Data set: point defects in crystals that contain zirconium and their maximum atomic spin moment, maximum gap near the Fermi level and change in volume per atom

The table lists 6 point defects in crystals that contain zirconium together with their maximum atomic spin moment, maximum gap near the Fermi level and change in volume per atom. All values were calculated with LDA in the unnamed code.

```
crystal    crystal structure                                                              defect  max. spin moment of an atom (μB)  max. gap near the Fermi level (eV)  change in volume (%)
ZrHfO4                 P-4m2                                                             3.12% N                              0.48                                 3.1                   0.4
ZrO2                P4_2/nmc                                           N-doped, cell of 24 atoms                              0.48                                 2.8                   0.6
ZrGeO4                  F222  N-doped, +1.5% biaxial strain in the (110) plane, cell of 30 atoms                              0.38                                 2.9                   0.6
ZrTiO4                 I-4m2   Sc-doped, −1% biaxial strain in the (001) plane, cell of 30 atoms                              0.18                                 2.7                   1.2
ZrSiGe2O8               C2/m                                          Bi-doped, cell of 48 atoms                              0.14                                 1.3                   1.2
Zr2HfTiO8                I-4                                          Bi-doped, cell of 48 atoms                              0.12                                 2.3                   1.5
```

The change in volume per atom ranges from 0.4 % for ZrHfO4 with 3.12% N to 1.5 % for Bi-doped Zr2HfTiO8. So Bi-doped Zr2HfTiO8 has the largest value, and ZrHfO4 with 3.12% N has the smallest. Compare any two crystals in the table. In most cases, the one with the larger change in volume per atom has the smaller maximum atomic spin moment.